The table below lists the density, formation energy and mean nearest-neighbour distance of 9 crystals that contain copper, all calculated with PBE in VASP.

\begin{tabular}{lrrr}
\hline
crystal & density (g/cm³) & formation energy (eV/atom) & mean nearest-neighbour distance (Å) \\
\hline
NiCu (P4/nmm) & 8.912 & 0.0172 & 2.491 \\
CdCu2 (P6\_3/mmc) & 8.841 & 0.0090 & 2.632 \\
CuPSe2 (R3m) & 4.639 & 0.0182 & 2.359 \\
CuPtIrRu (P4mm) & 16.326 & -0.0335 & 2.661 \\
CuAuPtSn (F-43m) & 14.079 & -0.1170 & 2.802 \\
CuAg2TeS3I (Cm) & 5.155 & -0.1041 & 2.445 \\
LaCu2Sn2 (P4/nmm) & 7.624 & -0.4689 & 2.772 \\
SrLaCuTeO6 (F-43m) & 6.420 & -1.9138 & 2.165 \\
InCu2Ag (P4/mmm) & 9.113 & 0.0460 & 2.765 \\
\hline
\end{tabular}

In general, the density is higher where the mean nearest-neighbour distance is larger, with some exceptions. Not every pair follows this rule. With 2.772 Å against 2.491 Å, LaCu2Sn2 has a larger mean nearest-neighbour distance than NiCu, but its density is lower: 7.624 g/cm³ compared with 8.912 g/cm³. The values of density span the interval between CuPSe2, at 4.639 g/cm³, and CuPtIrRu, at 16.326 g/cm³.